Results for crystals of space group C222: lattice parameter c, effective electron mass and mean nearest-neighbour distance

The lattice parameter c, effective electron mass and mean nearest-neighbour distance of 6 crystals of space group C222 follow, all computed in SIESTA with PBE.

```
crystal	c (Å)	electron mass (mₑ)	mean nearest-neighbour distance (Å)
Al6BiSbAs4	5.96	0.1	2.5538
ZrGe3O8	5.47	0.4	1.9534
ZrHf2O6	6.79	0.6	1.9502
Ge2SnO6	6.26	0.4	1.8018
ZrGe2O6	6.33	1.0	1.7951
HfSi2O6	6.01	0.6	1.6707
```

The largest effective electron mass belongs to ZrGe2O6 (1.0 mₑ), the smallest to Al6BiSbAs4 (0.1 mₑ). As a rule, where the effective electron mass is larger, the mean nearest-neighbour distance is smaller. Exceptions exist, among them ZrHf2O6 and Ge2SnO6. The effective electron mass of ZrHf2O6 is larger (0.6 mₑ versus 0.4 mₑ), while its mean nearest-neighbour distance is larger (1.9502 Å versus 1.8018 Å). Splitting the table gives a mean effective electron mass of 0.7 mₑ for the 3 crystals that contain zirconium and 0.4 mₑ for the rest.